The table that follows gathers 7 crystals of space group C2 together with their density and mean nearest-neighbour distance. The values are not measured but calculated, with Stillinger-Weber as implemented in LAMMPS.

```
crystal     density (g/cm³)  mean nearest-neighbour distance (Å)
Zn5Se2S3                4.6                                2.378
ZnCd2S3                 4.6                                2.421
Zn5Te2S3                4.8                                2.426
Zn6TeSe3S2              5.0                                2.415
Zn6Te2Se3S              5.2                                2.455
Zn6Te4SeS               5.4                                2.496
Zn6Te5S                 5.5                                2.526
```

By and large, mean nearest-neighbour distance and density move in the same direction in this table. I note an exception in ZnCd2S3 and Zn6TeSe3S2. Although ZnCd2S3 has a larger mean nearest-neighbour distance (2.421 Å) than Zn6TeSe3S2 (2.415 Å), its density of 4.6 g/cm³ is lower than the 5.0 g/cm³ found for Zn6TeSe3S2. The mean nearest-neighbour distance ranges from 2.378 Å for Zn5Se2S3 to 2.526 Å for Zn6Te5S.